Comparing mean nearest-neighbour distance and effective electron mass among crystals of space group Cm

For 10 crystals of space group Cm, the mean nearest-neighbour distance and effective electron mass were computed with LDA. The program used was VASP 6.6.1. The table summarises the results.

| crystal | mean nearest-neighbour distance (Å) | electron mass (mₑ) |
|---|---|---|
| MgCu2SiSe3S | 2.26 | 0.15 |
| Y2ScAlGaIn3N8 | 2.23 | 0.37 |
| Y3Ga2In3N8 | 2.23 | 0.17 |
| YSc2AlGaIn3N8 | 2.20 | 0.40 |
| AlGa4InN6 | 1.93 | 0.18 |
| Al2Ga3InN6 | 1.92 | 0.22 |
| MgGe2SnN4 | 1.90 | 0.55 |
| AlInO3 | 1.89 | 0.28 |
| Sc2HfGeO7 | 1.86 | 1.60 |
| Sc2GaPO7 | 1.72 | 2.46 |

Of the crystals in the table, Sc2GaPO7 has the largest effective electron mass, 2.46 mₑ, and MgCu2SiSe3S has the smallest, 0.15 mₑ. There is a general tendency for the mean nearest-neighbour distance to be smaller where the effective electron mass is larger. Not every crystal fits this picture. For Y2ScAlGaIn3N8 the effective electron mass is 0.37 mₑ, which is larger than the 0.18 mₑ of AlGa4InN6, but for AlGa4InN6 the mean nearest-neighbour distance is 1.93 Å, and that of Y2ScAlGaIn3N8, 2.23 Å, is larger. Averaged over the 3 crystals that contain oxygen, the effective electron mass comes to 1.45 mₑ, compared with 0.29 mₑ for the others.